Listed here are 9 crystals that contain ruthenium together with their bulk modulus, longitudinal speed of sound, density and formation energy, each obtained from an r2SCAN calculation in the unnamed code.

```json
[
  {"crystal": "Al2Ru (Fddd)", "bulk modulus (GPa)": 184, "longitudinal speed of sound (km/s)": 7.350, "density (g/cm³)": 6.2, "formation energy (eV/atom)": -0.773},
  {"crystal": "IrRu3O8 (Immm)", "bulk modulus (GPa)": 290, "longitudinal speed of sound (km/s)": 7.245, "density (g/cm³)": 8.3, "formation energy (eV/atom)": -1.137},
  {"crystal": "Al3CoNiRu (P4mm)", "bulk modulus (GPa)": 194, "longitudinal speed of sound (km/s)": 7.225, "density (g/cm³)": 6.8, "formation energy (eV/atom)": -0.656},
  {"crystal": "Al6Ni3PtRu2 (P4/mmm)", "bulk modulus (GPa)": 192, "longitudinal speed of sound (km/s)": 6.361, "density (g/cm³)": 8.0, "formation energy (eV/atom)": -0.767},
  {"crystal": "Ga2Ru (Fddd)", "bulk modulus (GPa)": 179, "longitudinal speed of sound (km/s)": 5.739, "density (g/cm³)": 9.5, "formation energy (eV/atom)": -0.441},
  {"crystal": "RuGe2 (I4/mcm)", "bulk modulus (GPa)": 168, "longitudinal speed of sound (km/s)": 5.576, "density (g/cm³)": 8.8, "formation energy (eV/atom)": -0.085},
  {"crystal": "Ga2Ru (P4/mmm)", "bulk modulus (GPa)": 146, "longitudinal speed of sound (km/s)": 5.537, "density (g/cm³)": 8.0, "formation energy (eV/atom)": -0.349},
  {"crystal": "TaAlNiRu (P4mm)", "bulk modulus (GPa)": 207, "longitudinal speed of sound (km/s)": 5.150, "density (g/cm³)": 11.0, "formation energy (eV/atom)": -0.479},
  {"crystal": "In2Ru (Fddd)", "bulk modulus (GPa)": 130, "longitudinal speed of sound (km/s)": 4.491, "density (g/cm³)": 10.0, "formation energy (eV/atom)": -0.028}
]
```

Of all entries, In2Ru has the lowest longitudinal speed of sound at 4.491 km/s, and Al2Ru the highest at 7.350 km/s. The formation energy and the longitudinal speed of sound tend to move in opposite directions: a higher formation energy usually comes with a lower longitudinal speed of sound. For RuGe2 (formation energy −0.085 eV/atom, longitudinal speed of sound 5.576 km/s) and TaAlNiRu (formation energy −0.479 eV/atom, longitudinal speed of sound 5.150 km/s), the tendency fails: the higher formation energy belongs to RuGe2, yet its longitudinal speed of sound is higher.